Calculations with PBE+D3(BJ) in VASP 6.6.1 yield the volume per atom, density and formation energy of the 7 crystals of three elements in the table.

```
crystal    structure  volume per atom (Å³)  density (g/cm³)  formation energy (eV/atom)
Mo8TeSe3        P3m1                  16.8            9.350                      0.2232
ReSeS            R3m                  17.9            9.205                     -0.2498
TaReS4            Pm                  17.6            7.786                     -1.0088
Zn2Ga2Te5      P-3m1                  24.4            6.854                     -0.1797
HgAsSe3         C2/m                  25.8            6.605                      0.0132
NbSn2Se6        C2/m                  24.4            6.075                     -0.4658
In2SbI        P6_3mc                  40.1            4.952                     -0.1314
```

A larger volume per atom mostly goes with a lower density. The tendency does not hold for ReSeS and TaReS4: the volume per atom of ReSeS is larger (17.9 Å³ against 17.6 Å³), but its density, 9.205 g/cm³, is higher than that of TaReS4, 7.786 g/cm³. ReSeS is denser than TaReS4 despite its larger volume per atom, because its atoms are heavier on average: 99 u against 83 u. As density is mean atomic mass over volume per atom, this accounts for the difference.